## Crystals that contain calcium: mean nearest-neighbour distance and band gap

We calculated the mean nearest-neighbour distance and band gap of 8 crystals that contain calcium with r2SCAN in GPAW, and the table summarizes the results. Keep in mind that the mean atomic mass is taken from the formula and is not an outcome of the calculations.

```
crystal             mean nearest-neighbour distance (Å)  band gap (eV)  mean atomic mass (u)
CaBe2As2 (P-3m1)                                  2.453          0.979                  41.6
CaIn2Si2 (P4mm)                                   2.784          0.000                  65.2
Ca3Ag3As2P (P-62m)                                2.811          0.000                  69.4
Ca6SiSnO2 (P4/mmm)                                2.578          0.181                  41.9
Ca2GaCuSe4 (I-42m)                                2.545          1.140                  66.2
Sr2CaWO6 (I4/m)                                   2.089          3.527                  49.5
CaF2 (P4/mmm)                                     2.380          5.829                  26.0
SrCaPCl (P4/mmm)                                  2.878          0.457                  48.5
```

The mean nearest-neighbour distance is largest for SrCaPCl (2.878 Å) and smallest for Sr2CaWO6 (2.089 Å). The band gap and the mean nearest-neighbour distance tend to move in opposite directions here: a larger band gap usually comes with a smaller mean nearest-neighbour distance. SrCaPCl and CaIn2Si2 go against this trend. SrCaPCl has the larger band gap of the two (0.457 eV against 0.000 eV), yet its mean nearest-neighbour distance (2.878 Å) is larger than that of CaIn2Si2 (2.784 Å).